For 12 crystals that contain aluminium, the Fermi velocity, volume per atom, density of states near the Fermi level and density have been calculated with r2SCAN, using the unnamed plane-wave code. The results are collected in the table below.

| crystal | structure | mean Fermi velocity (×10⁵ m/s) | volume per atom (Å³) | DOS within 0.2 eV of the Fermi level (states/eV per atom) | density (g/cm³) |
|---|---|---|---|---|---|
| AlSb | Cmcm | 7.6 | 24.956 | 0.4 | 4.949 |
| Al2Pt | CdI2 type | 7.6 | 15.315 | 0.3 | 9.001 |
| CaAlGe | P-6m2 | 7.0 | 22.834 | 0.3 | 3.386 |
| AlNi | R-3m | 6.6 | 12.206 | 0.4 | 5.828 |
| GaAlP2 | P4/mmm | 5.8 | 16.462 | 0.5 | 4.001 |
| TiAl | P-3m1 | 4.0 | 16.658 | 0.7 | 3.731 |
| NbAlPtRu | P4mm | 4.0 | 14.918 | 0.7 | 11.578 |
| NbAl2Pt | I-4m2 | 3.5 | 15.637 | 0.7 | 9.078 |
| Ti2AlIr | P4/mmm | 3.4 | 15.396 | 0.9 | 8.492 |
| TiAl | WC type | 3.1 | 16.513 | 1.2 | 3.763 |
| TiAlRh2 | P4/mmm | 3.1 | 14.013 | 0.8 | 8.314 |
| TiAlCuPt | F-43m | 2.7 | 14.277 | 0.4 | 9.697 |

A larger volume per atom is, for the most part, accompanied by a lower density. This does not hold for NbAl2Pt and AlNi. The volume per atom is 15.637 Å³ for NbAl2Pt and 12.206 Å³ for AlNi, while the density is 9.078 g/cm³ and 5.828 g/cm³, so the density of NbAl2Pt is higher. The higher density of NbAl2Pt relative to AlNi, despite its larger volume per atom, is explained by its mean atomic mass of 85.49 u, compared with 42.84 u for AlNi.